Computed mean nearest-neighbour distance, density and minimum direct gap for crystals that contain oxygen

Listed below are the mean nearest-neighbour distance, density and minimum direct gap of 9 crystals that contain oxygen, as calculated with r2SCAN+D3(BJ) in VASP 6.6.1.

| crystal | structure | mean nearest-neighbour distance (Å) | density (g/cm³) | minimum direct gap (eV) |
|---|---|---|---|---|
| ZnO | wurtzite | 1.968 | 5.7 | 1.240 |
| AgBiCl2O | Cmcm | 2.462 | 6.4 | 1.619 |
| Na2Bi2SO3 | Imm2 | 2.331 | 5.7 | 1.905 |
| GaN5O14 | I-4 | 1.266 | 2.5 | 2.060 |
| GaAgO2 | R-3m | 2.017 | 7.3 | 2.345 |
| Hg2TeO3 | Pma2 | 1.988 | 8.1 | 2.722 |
| MgZnO2 | R-3m | 2.098 | 5.4 | 3.798 |
| AlPO4 | I-42m | 1.593 | 2.9 | 6.526 |
| CO2 | Cmce | 1.167 | 1.8 | 7.772 |

In most cases, the mean nearest-neighbour distance is larger where the density is higher. One deviation is seen for Hg2TeO3 compared with Na2Bi2SO3: the density is higher for Hg2TeO3 (8.1 g/cm³) than for Na2Bi2SO3 (5.7 g/cm³), whereas the mean nearest-neighbour distance of Hg2TeO3 (1.988 Å) is smaller than that of Na2Bi2SO3 (2.331 Å).